This table holds the density of states near the Fermi level and work function of 10 films that contain antimony, calculated with PBE in VASP.

| crystal | crystal structure | film | DOS within 0.2 eV of the Fermi level (states/eV per atom) | work function (eV) |
|---|---|---|---|---|
| In2BiSb(100) | – | 10 Å, Sb at the surface | 0.346 | 4.04 |
| Li2PtSb(110) | F-43m | 4.5 Å | 0.414 | 3.67 |
| Ni2Cu2Ag2SnSb(110) | – | 9 Å, Sb at the surface | 0.430 | 4.29 |
| NiSbS(001) | P2_13 | 8.9 Å | 0.474 | 4.57 |
| InNi2Sb(100) | Pmn2_1 | 7.6 Å | 0.490 | 4.36 |
| Pd2BiSb(11-20) | P-6m2 | 10.5 Å | 0.525 | 4.43 |
| Mn4Al2BiSb(100) | – | 10 Å, Bi at the surface | 0.749 | 4.03 |
| CoSbS(100) | Pmn2_1 | 7.3 Å | 0.778 | 4.79 |
| Ba2AlSb(010) | – | 10 Å, Sb at the surface | 0.926 | 2.83 |
| Hf3Sb(0001) | P6_3/mmc | 5.2 Å | 1.121 | 4.01 |

There is no clear tendency linking density of states near the Fermi level and work function among these entries. Mean density of states near the Fermi level: 0.465 states/eV per atom for the 3 crystals that contain nickel, 0.694 states/eV per atom for the others.